Point defects in crystals that contain hafnium: defect formation energy, maximum shift of a host atom and outward shift of the neighbours

Each row gives one of 11 point defects in crystals that contain hafnium, with the defect formation energy, maximum shift of a host atom and outward shift of the neighbours calculated with SevenNet-0 in SevenNet.

| crystal | crystal structure | defect | defect formation energy (eV) | max. shift of a host atom (Å) | mean outward shift of neighbours (Å) |
|---|---|---|---|---|---|
| ZrHf3O8 | Pmm2 | Hf vacancy (site 1 of 2), cell of 23 atoms | 15.564 | 0.5 | 0.36 |
| HfO2 | P2_1/c | Hf vacancy, cell of 23 atoms | 5.233 | 0.4 | 0.20 |
| Hf2AlW2C3 | P-3m1 | W-on-Hf antisite (3-fold site), cell of 48 atoms | 1.034 | 0.3 | -0.04 |
| Zr2HfTiO8 | Cm | O vacancy (site 7 of 8), cell of 35 atoms | 5.370 | 0.2 | 0.09 |
| Zr3HfO8 | Amm2 | O vacancy (site 4 of 6), cell of 23 atoms | 6.051 | 0.2 | -0.05 |
| Hf2TiC3 | P-3m1 | Ti vacancy, cell of 23 atoms | 7.790 | 0.1 | 0.07 |
| HfSi | Pnma | Hf vacancy, cell of 31 atoms | 1.472 | 0.1 | -0.04 |
| ZrHf2NbO8 | Amm2 | Zr-on-Hf antisite, cell of 24 atoms | 0.556 | 0.0 | 0.02 |
| Hf2IrRe | Heusler | Ir-on-Re antisite, cell of 32 atoms | -1.131 | 0.0 | 0.03 |
| ZrHfTi2W8 | P3m1 | Ti vacancy (next to 3 Ti, 12 W and 1 Zr), cell of 35 atoms | 4.528 | 0.0 | 0.02 |
| HfTaNbC3 | P3m1 | Ta-on-Hf antisite, cell of 24 atoms | 0.872 | 0.0 | -0.03 |

- Where the maximum shift of a host atom is larger, the defect formation energy is usually higher as well.
- Compared with the Ti vacancy in Hf2TiC3, the W-on-Hf antisite in Hf2AlW2C3 has the larger maximum shift of a host atom (0.3 Å against 0.1 Å) and still the lower defect formation energy (1.034 eV against 7.790 eV).
- A mean defect formation energy of 6.555 eV holds for the 5 crystals that contain oxygen, and one of 2.427 eV for the others.
- Of the crystals listed, the Hf vacancy in ZrHf3O8 has the highest defect formation energy, at 15.564 eV, and the Ir-on-Re antisite in Hf2IrRe the lowest, at -1.131 eV.

The defects carry no charge, and the energies assume exchange of atoms with the pure elements.